## The Young's modulus and volume per atom of crystals of three elements

The table lists the Young's modulus and volume per atom of 14 crystals of three elements, calculated with r2SCAN in the unnamed plane-wave code.

```json
[
  {"crystal": "Li4Mg3Bi", "structure": "Im-3m", "Young's modulus (GPa)": 50.4, "volume per atom (Å³)": 20.273},
  {"crystal": "HfWN", "structure": "P3m1", "Young's modulus (GPa)": 345.1, "volume per atom (Å³)": 13.580},
  {"crystal": "LiAlSi", "structure": "P4/nmm", "Young's modulus (GPa)": 64.7, "volume per atom (Å³)": 17.770},
  {"crystal": "Lu3AlO6", "structure": "R-3", "Young's modulus (GPa)": 209.9, "volume per atom (Å³)": 12.353},
  {"crystal": "AuPS4", "structure": "I-4", "Young's modulus (GPa)": 33.7, "volume per atom (Å³)": 22.950},
  {"crystal": "Cu2RuMo", "structure": "P4/mmm", "Young's modulus (GPa)": 197.8, "volume per atom (Å³)": 13.115},
  {"crystal": "AlIn2Sb3", "structure": "P-3m1", "Young's modulus (GPa)": 44.8, "volume per atom (Å³)": 26.632},
  {"crystal": "TaNiSi", "structure": "half-Heusler", "Young's modulus (GPa)": 216.3, "volume per atom (Å³)": 14.867},
  {"crystal": "TiNbMo2", "structure": "Cmmm", "Young's modulus (GPa)": 171.7, "volume per atom (Å³)": 16.242},
  {"crystal": "HfWN2", "structure": "P-6m2", "Young's modulus (GPa)": 513.4, "volume per atom (Å³)": 10.954},
  {"crystal": "Pd3PtSe8", "structure": "R-3", "Young's modulus (GPa)": 41.6, "volume per atom (Å³)": 20.178},
  {"crystal": "LiPd2Si", "structure": "Heusler", "Young's modulus (GPa)": 127.4, "volume per atom (Å³)": 12.864},
  {"crystal": "LiAl2Rh", "structure": "Heusler", "Young's modulus (GPa)": 169.1, "volume per atom (Å³)": 13.452},
  {"crystal": "WMoGe", "structure": "R3m", "Young's modulus (GPa)": 132.5, "volume per atom (Å³)": 15.876}
]
```

Crystals with a larger volume per atom generally have a lower Young's modulus. Take TaNiSi and LiPd2Si. The volume per atom of TaNiSi is larger, 14.867 Å³ against 12.864 Å³, but its Young's modulus, 216.3 GPa, is higher than that of LiPd2Si, 127.4 GPa. The volume per atom is largest for AlIn2Sb3, with 26.632 Å³, and smallest for HfWN2, with 10.954 Å³.